Calculations with WC in GPAW gave the minimum direct gaps of 10 crystals of space group I-4, which are collected in this table. Before these calculations, all structures had been relaxed with r2SCAN. The mean atomic mass in the table was not a result of the calculations but followed from the formula.

```
crystal     minimum direct gap (eV)  mean atomic mass (u)
SrCdSn2P4                      0.21                  70.2
CaCdSn2P4                      0.67                  64.2
MgCdSn2P4                      0.79                  62.3
InCu2BS4                       1.13                  47.6
ZnSnPbSe4                      1.17                 101.0
Al4InSb4P                      1.23                  74.1
AlPSe4                         1.57                  62.3
SrCaGaSbO6                     1.89                  41.5
SiGe5N8                        2.35                  35.9
Ti2SiGeO8                      2.58                  27.0
```

Crystals with a higher mean atomic mass mostly had a smaller minimum direct gap. One counterexample was ZnSnPbSe4, whose mean atomic mass of 101.0 u was higher than that of CaCdSn2P4, at 64.2 u. Its minimum direct gap, 1.17 eV, was nevertheless larger than the 0.67 eV found for CaCdSn2P4. Calculations of this kind did not show whether all of these crystals can be made, and some of them exist only on paper.